Computed band gap, density and volume per atom of some crystals that contain tellurium

The table below lists the band gap, density and volume per atom of 10 crystals that contain tellurium, as calculated with PBEsol in VASP.

| crystal | structure | band gap (eV) | density (g/cm³) | volume per atom (Å³) |
|---|---|---|---|---|
| Mg2Cd4Te3S3 | P3m1 | 0.30 | 4.72 | 28.64 |
| Mg2BeCd2HgTe6 | Pm | 1.08 | 5.45 | 31.70 |
| Li2SnTeO6 | R3 | 1.96 | 5.67 | 10.43 |
| Zn4PbTe5 | R3m | 0.57 | 5.97 | 30.80 |
| CdPb2Te2Se | P3m1 | 0.77 | 6.11 | 38.99 |
| SnTeSe | Cm | 0.00 | 6.24 | 28.87 |
| ZnSn3Te4 | Pm-3m | 0.00 | 6.66 | 29.06 |
| Ti2Te3 | P-31c | 0.00 | 6.67 | 23.84 |
| ZnHg3Te2SeS | Cm | 0.00 | 7.41 | 28.94 |
| AgBiTe2 | P4/mmm | 0.00 | 8.29 | 28.65 |

As a rule, though not always, the crystals whose band gap is larger are those whose density is lower. The tendency has exceptions. One is Li2SnTeO6, which has a larger band gap than Mg2Cd4Te3S3 (1.96 eV against 0.30 eV) but a density of 5.67 g/cm³, higher than the 4.72 g/cm³ of Mg2Cd4Te3S3.

Not every crystal considered here is necessarily one that can be made. Calculations of this type do not decide the question, and some of the crystals exist only on paper.